Crystals of space group I-4m2: elastic constant C13 and elastic constant C33

We calculated the elastic constant C13 and elastic constant C33 of 16 crystals of space group I-4m2. The method was PBEsol. The program was VASP. The results are collected in the table below.

<table>
<tr><th>crystal</th><th>C13 (GPa)</th><th>C33 (GPa)</th></tr>
<tr><td>VWC</td><td>151.7</td><td>279.47</td></tr>
<tr><td>ZrSiO4</td><td>151.1</td><td>323.13</td></tr>
<tr><td>HfGeO4</td><td>140.9</td><td>261.54</td></tr>
<tr><td>ZrGeO4</td><td>136.7</td><td>259.38</td></tr>
<tr><td>YSc2InN4</td><td>114.5</td><td>348.85</td></tr>
<tr><td>Al2GaAsN2</td><td>110.9</td><td>175.86</td></tr>
<tr><td>GaB2P3</td><td>76.0</td><td>262.10</td></tr>
<tr><td>Ga5SbAs2P2</td><td>50.1</td><td>111.10</td></tr>
<tr><td>MgZn2Se3</td><td>49.1</td><td>79.17</td></tr>
<tr><td>SrZnCuGe2</td><td>47.1</td><td>133.51</td></tr>
<tr><td>Cd4HgSe5</td><td>46.3</td><td>62.96</td></tr>
<tr><td>MgHg4Se5</td><td>44.9</td><td>58.18</td></tr>
<tr><td>In3SbAs2</td><td>40.3</td><td>70.87</td></tr>
<tr><td>Hg3Te2Se</td><td>39.1</td><td>53.13</td></tr>
<tr><td>AlIn2Sb3</td><td>35.8</td><td>66.12</td></tr>
<tr><td>CdHg4Te5</td><td>35.3</td><td>50.17</td></tr>
</table>

There is a tendency in the table. Crystals with a higher elastic constant C33 generally show a higher elastic constant C13. It holds for most crystals, but not necessarily for all. Take YSc2InN4 and VWC as a counterexample. Their elastic constant C33 values are 348.85 GPa and 279.47 GPa. Their elastic constant C13 values are 114.5 GPa and 151.7 GPa. So YSc2InN4 has the higher elastic constant C33, but its elastic constant C13 is lower. Some crystals contain oxygen. There are 3 of them. On average, their elastic constant C13 is 142.9 GPa. For the others, the average is 64.7 GPa. Which crystal has the highest elastic constant C13? The answer is VWC, with 151.7 GPa. The lowest elastic constant C13 is found for CdHg4Te5, with 35.3 GPa.